### Crystals of space group R3m: band gaps

For 8 crystals of space group R3m, we compute the band gaps with PBEsol, using CP2K 2026.2, and collect the results in the table below. Before these calculations, we relax the crystal structures with rev-vdW-DF2. We obtain the mean atomic mass from the formula, not from the calculations.

| crystal | band gap (eV) | mean atomic mass (u) |
|---|---|---|
| InSnBiTe4 | 0.000 | 136 |
| GaSnBiTe4 | 0.000 | 130 |
| VSnBiTe4 | 0.000 | 127 |
| Bi2TeO2 | 0.180 | 116 |
| GeSb2Te2Se2 | 0.229 | 104 |
| Ge2BiSbSe5 | 0.000 | 97 |
| Sb2TeO2 | 0.256 | 81 |
| As2TeO2 | 0.192 | 62 |

Here only one element changes, each time to the one below it in the same group, and the band gap goes up at some steps and down at others (As2TeO2 0.192 eV, Sb2TeO2 0.256 eV, Bi2TeO2 0.180 eV). Crystals with a larger band gap tend to have a lower mean atomic mass. Compared with Ge2BiSbSe5, Bi2TeO2 goes against the trend. It has a larger band gap, 0.180 eV instead of 0.000 eV, and still its mean atomic mass of 116 u is higher than the 97 u of Ge2BiSbSe5. If we split the table, the 5 crystals that contain bismuth reach a mean band gap of 0.036 eV, and the rest reach 0.226 eV.